# Density and volume per atom computed for a set of crystals of four elements

For 9 crystals of four elements, the density and volume per atom were calculated with MACE-MPA-0 using MACE 0.3.16, and the results are given below. The mean atomic mass required no calculation. It was determined from the formula of each crystal.

```
crystal              mean atomic mass (u)  density (g/cm³)  volume per atom (Å³)
Cs2SnPbBr6 (P4/mmm)                 107.1            4.210                42.249
Cs8BrN2Cl (F-43m)                   100.6            2.606                64.075
AlGaAg2O4 (R-3m)                     47.1            6.502                12.018
Cr2Mo2CN3 (P3m1)                     43.7            7.794                 9.319
BaSrTi2O6 (Pmm2)                     41.7            5.383                12.854
Ta3Nb3C4N2 (Pm)                      74.8           10.331                12.023
CoAuSiGe (Pmn2_1)                    89.2            9.847                15.034
ScGa2InN4 (Pm)                       44.4            5.497                13.414
MgBeHgS3 (P3m1)                      55.0            4.254                21.477
```

Volume per atom and density tended to move in opposite directions: where the volume per atom was larger, the density was mostly lower. Ta3Nb3C4N2 and Cr2Mo2CN3 did not follow this tendency. Ta3Nb3C4N2 had the larger volume per atom of the two (12.023 Å³ against 9.319 Å³), but its density of 10.331 g/cm³ was higher than the 7.794 g/cm³ of Cr2Mo2CN3. For Ta3Nb3C4N2 the volume per atom was larger than for Cr2Mo2CN3, but the atoms were heavier on average (74.8 u against 43.7 u), and this made Ta3Nb3C4N2 the denser one. At 10.331 g/cm³, Ta3Nb3C4N2 showed the highest density of the table. Cs8BrN2Cl showed the lowest density, at 2.606 g/cm³.